The table below lists electron affinity and band gap for 6 films that contain magnesium, calculated with revPBE+D3 in GPAW. All structures had been relaxed with PBE before these calculations.

```
crystal,crystal structure,film,electron affinity (eV),band gap (eV)
MgSnO3(0001),–,"10 Å, Mg at the surface",2.9,3.00
MgCdS2(11-20),P3m1,8.2 Å,3.8,2.56
MgZnSn2O6(0001),–,"10 Å, Zn at the surface",4.2,2.56
CaMgSn2O6(0001),–,"10 Å, Ca at the surface",1.0,2.48
MgZnSe2(11-20),P3m1,6.2 Å,3.4,2.46
MgCdSn2O6(0001),–,"10 Å, Cd at the surface",3.5,2.15
```

Band gap is largest for MgSnO3(0001) (3.00 eV) and smallest for MgCdSn2O6(0001) (2.15 eV). Knowing electron affinity gives no clear indication of band gap for these crystals.